**Results for films that contain phosphorus: ionisation energy, electron affinity and minimum direct gap**

For 7 films that contain phosphorus, the ionisation energy, electron affinity and minimum direct gap were calculated with SIESTA at the PBE+D3(BJ) level. The results are given in the table. Prior to these calculations, the structures were relaxed with r2SCAN.

```
crystal           crystal structure    film  ionisation energy (eV)  electron affinity (eV)  minimum direct gap (eV)
CsCd4P3(11-20)                 R-3m  10.9 Å                    3.69                     3.4                      0.3
Al2AsP(11-20)                   R3m   3.9 Å                    5.68                     3.5                      2.3
MgGeP2(010)                  Pna2_1  16.3 Å                    5.24                     3.8                      1.7
InB3Sb2P2(11-20)                R3m   3.7 Å                    4.89                     3.9                      1.3
Ga6Sb2AsP3(100)                  C2  18.4 Å                    4.72                     3.9                      0.8
In5Sb2AsP2(010)                  Cm   6.5 Å                    4.77                     4.3                      0.7
In3AsP2(11-20)                 P3m1   6.4 Å                    5.00                     4.3                      0.9
```

For the 3 entries that contain indium, the electron affinity averages 4.2 eV. The remaining entries average 3.6 eV. The minimum direct gap and the electron affinity appear to be unrelated within this set.